Listed here are 9 crystals that contain oxygen with their Young's modulus and volume per atom, calculated at the PBE+D3(BJ) level using VASP 6.6.1.

| crystal | structure | Young's modulus (GPa) | volume per atom (Å³) |
|---|---|---|---|
| AgIO4 | I-42m | 25 | 16.091 |
| Bi2Te2O | P4/nmm | 47 | 27.783 |
| LuScBr2O2 | P4mm | 54 | 18.559 |
| MgSn5O6 | Pmm2 | 56 | 17.413 |
| Bi4BrCl3O4 | I4mm | 74 | 19.256 |
| NiO2 | P-3m1 | 103 | 10.070 |
| PtIrO4 | P-3m1 | 121 | 11.940 |
| SiGe3C2O4 | C2 | 127 | 11.801 |
| AlHO2 | Pmmn | 130 | 8.048 |

Of the crystals in the table, Bi2Te2O has the largest volume per atom (27.783 Å³) and AlHO2 the smallest (8.048 Å³). As a tendency, the Young's modulus and the volume per atom run in opposite directions: the crystals whose Young's modulus is higher mostly have a volume per atom that is smaller. Bi4BrCl3O4 does not fit this tendency: its Young's modulus is higher than that of AgIO4 (74 GPa against 25 GPa), yet its volume per atom is larger (19.256 Å³ against 16.091 Å³).